### Calculated formation energy and maximum atomic spin moment for crystals of space group I4/mmm that contain platinum

Take 8 crystals of space group I4/mmm that contain platinum. Their formation energy and maximum atomic spin moment were worked out with PBE in VASP 6.6.1, and that is what the table shows. We didn't calculate the mean atomic mass. You can read it off the chemical formula.

| crystal | formation energy (eV/atom) | mean atomic mass (u) | max. spin moment of an atom (μB) |
|---|---|---|---|
| Ti2V2Pt4B7 | −0.24 | 70.2 | 0.00 |
| Co2NiCu11Pt2 | 0.02 | 79.1 | 1.61 |
| FeCo2Pt2 | −0.05 | 112.8 | 2.74 |
| Sr4Fe2NiPtO12 | −1.73 | 45.4 | 2.78 |
| Fe4Pt | −0.06 | 83.7 | 2.82 |
| MnFe3Pt4 | −0.24 | 125.3 | 3.44 |
| MnPt4 | −0.18 | 167.1 | 3.62 |
| Mn2Fe2Ni3Pt9 | −0.27 | 134.6 | 3.76 |

There is a tendency here: where the mean atomic mass is higher, the maximum atomic spin moment is usually larger too. An exception is Co2NiCu11Pt2: its mean atomic mass is higher than that of Sr4Fe2NiPtO12 (79.1 u against 45.4 u), yet its maximum atomic spin moment is smaller (1.61 μB against 2.78 μB). If you split the table, the 3 crystals that contain manganese come to a mean maximum atomic spin moment of 3.61 μB, and the rest to 1.99 μB.